Maximum atomic spin moment, surface energy and mean nearest-neighbour distance in films that contain iron

This table holds maximum atomic spin moment, surface energy and mean nearest-neighbour distance of 10 films that contain iron. Each value is a PBEsol result from GPAW 26.7.0.

\begin{tabular}{lrrrrr}
\hline
crystal & crystal structure & film & max. spin moment of an atom (μB) & surface energy (J/m²) & mean nearest-neighbour distance (Å) \\
\hline
FeSiGe(010) & Ima2 & 8.5 Å & 1.15 & 1.9 & 2.3500 \\
FeNiB2(010) & Pmc2\_1 & 11.7 Å & 1.25 & 3.1 & 1.9260 \\
FeTe2(010) & Pnnm & 15.4 Å & 1.46 & 1.1 & 2.4981 \\
CrFeB2(010) & Pmc2\_1 & 8.1 Å & 1.50 & 3.7 & 1.9179 \\
AlFe(110) & CsCl type & 8.0 Å & 1.96 & 2.2 & 2.4847 \\
Fe2Si(10-10) & P-3m1 & 6.7 Å & 2.19 & 2.6 & 2.3447 \\
FeCoB(010) & Ima2 & 7.5 Å & 2.54 & 3.6 & 2.0243 \\
Fe3Si(110) & Fm-3m & 3.9 Å & 2.59 & 2.6 & 2.3838 \\
GaFe2Co3(110) & P4/mmm & 4.0 Å & 2.74 & 2.2 & 2.3460 \\
FeNi(001) & Pmma & 17.2 Å & 2.80 & 2.4 & 2.4510 \\
\hline
\end{tabular}

Crystals with a higher surface energy mostly have a smaller mean nearest-neighbour distance. Against the trend, Fe3Si(110) has a higher surface energy than GaFe2Co3(110), 2.6 J/m² against 2.2 J/m², and a mean nearest-neighbour distance that is larger, 2.3838 Å against 2.3460 Å.